# A table of band gaps for crystals that contain germanium

The band gaps given below for 11 crystals that contain germanium were obtained from SCAN calculations performed with VASP 6.6.1. All structures had already been relaxed with rVV10. The calculations here used those structures. The mean atomic mass is not a calculated result. It follows directly from the formula.

```
crystal	structure	band gap (eV)	mean atomic mass (u)
GeSnBi4Te8	P-1	0.48	146.29
GeBiSbTe4	R3m	0.33	130.54
Ga2GeBi2Te7	P-3m1	0.00	126.94
In2Ge2Te5	P-3m1	0.00	112.54
Ga2GeBi2Se7	P-3m1	0.00	98.57
Ga2GeBi2S7	P-3m1	0.00	71.20
Sc2Ge2Se3S2	P-3m1	1.04	59.58
Sc2Ge2Se2S3	P3m1	1.15	54.37
Sc2Ge2SeS4	P3m1	1.15	49.15
GeO	Cmce	2.11	44.31
Sc2Ge2S5	P-3m1	1.23	43.94
```

Now compare mean atomic mass and band gap. Crystals with a higher mean atomic mass mostly have a smaller band gap. This is a tendency, not a strict rule. Not every pair follows the trend. For GeSnBi4Te8 the mean atomic mass is 146.29 u and the band gap is 0.48 eV. For Ga2GeBi2Se7 they are 98.57 u and 0.00 eV. So GeSnBi4Te8 has the higher mean atomic mass, but its band gap is larger.

A similar mean atomic mass does not mean a similar band gap. GeO and Sc2Ge2S5 show this. The mean atomic mass is 44.31 u against 43.94 u, but the band gap is 2.11 eV against 1.23 eV. Split the table in two. The 5 crystals that contain bismuth have a mean band gap of 0.16 eV. The others have a mean of 1.11 eV.